This table holds calculated values of the mean nearest-neighbour distance, surface energy, density of states near the Fermi level and work function for 10 films that contain carbon. The calculations were done in Quantum ESPRESSO at the PBE level.

| crystal | crystal structure | film | mean nearest-neighbour distance (Å) | surface energy (J/m²) | DOS within 0.2 eV of the Fermi level (states/eV per atom) | work function (eV) |
|---|---|---|---|---|---|---|
| Nb2C(10-10) | CdI2 type | 16.3 Å | 2.1717 | 3.04 | 0.63 | 3.275 |
| Mo6C5(110) | C2/m | 13.3 Å | 2.0472 | 1.87 | 0.59 | 3.967 |
| Ti5C2N3(100) | C2/m | 8.7 Å | 2.0123 | 3.85 | 0.51 | 4.143 |
| YNi2B2C(100) | I4/mmm | 7.1 Å | 1.8344 | 2.14 | 0.51 | 4.097 |
| ZrTaCN(11-20) | R3m | 4.8 Å | 2.1615 | 2.90 | 0.48 | 3.648 |
| Hf2CN(100) | C2/m | 9.7 Å | 2.2177 | 3.27 | 0.39 | 3.286 |
| ZrTiCS(11-20) | R3m | 10.0 Å | 2.2397 | 1.91 | 0.37 | 3.434 |
| GePb2C(11-20) | R3m | 8.2 Å | 2.2616 | -0.06 | 0.37 | 3.796 |
| Zr3CN2(010) | Immm | 6.9 Å | 2.2498 | 1.44 | 0.30 | 2.603 |
| HfTiC2(010) | Pmmn | 9.1 Å | 2.1895 | 1.62 | 0.16 | 4.144 |

Crystals with a higher density of states near the Fermi level mostly have a smaller mean nearest-neighbour distance, although this is a tendency rather than a strict rule. Compare Nb2C(10-10) with Ti5C2N3(100). Although the density of states near the Fermi level of Nb2C(10-10) (0.63 states/eV per atom) is higher than that of Ti5C2N3(100) (0.51 states/eV per atom), the mean nearest-neighbour distance of Nb2C(10-10) (2.1717 Å) is larger than that of Ti5C2N3(100) (2.0123 Å). GePb2C(11-20) has the largest mean nearest-neighbour distance of the table, 2.2616 Å. At the other end is YNi2B2C(100), with 1.8344 Å.